The maximum atomic spin moment, defect formation energy and gap between filled and empty levels reported here for 13 point defects in crystals that contain fluorine are calculated values. They were obtained with GPAW, using r2SCAN.

```
crystal    crystal structure                                      defect  max. spin moment of an atom (μB)  defect formation energy (eV)  gap between filled and empty levels (eV)
AlF3               ReO3 type            H interstitial, cell of 33 atoms                              0.27                         2.441                                       4.7
SrF2                fluorite            H interstitial, cell of 25 atoms                              0.26                         2.342                                       4.0
K3SiF7                P4/mbm   F vacancy (3-fold site), cell of 43 atoms                              0.24                         6.490                                       2.3
InBF4                   Pnma   F vacancy (site 2 of 3), cell of 23 atoms                              0.12                         6.030                                       1.3
CaCrF4                I4/mcm                 F vacancy, cell of 23 atoms                              3.79                         6.064                                       1.3
BaClF                 P4/nmm                 F vacancy, cell of 23 atoms                              0.03                         6.617                                       0.9
RbNaF2                  R-3m                 F vacancy, cell of 27 atoms                              0.02                         6.617                                       0.4
RbCdF3      cubic perovskite                 F vacancy, cell of 39 atoms                              0.08                         5.412                                       0.3
K2NaAlF6               Fm-3m                 K vacancy, cell of 39 atoms                              0.03                         7.353                                       0.0
NaBiF6                 Fm-3m                Na vacancy, cell of 31 atoms                              0.08                         8.386                                       0.0
BaAlBO3F2              P-62c                Ba vacancy, cell of 47 atoms                              0.11                        12.712                                       0.0
Mg3CdF8                 P2/m  Mg vacancy (site 2 of 2), cell of 23 atoms                              0.36                        13.981                                       0.0
K2PO3F                  Pnma   K vacancy (8-fold site), cell of 27 atoms                              0.10                         5.163                                       0.0
```

- The F vacancy in K3SiF7 and the F vacancy in RbNaF2 have nearly the same defect formation energy (6.490 eV and 6.617 eV), but their gaps between filled and empty levels differ clearly (2.3 eV and 0.4 eV).
- In general, a higher defect formation energy is accompanied by a smaller gap between filled and empty levels.
- An exception to this trend is the F vacancy in BaClF: its defect formation energy is higher than that of the K vacancy in K2PO3F (6.617 eV vs 5.163 eV), yet its gap between filled and empty levels is larger (0.9 eV vs 0.0 eV).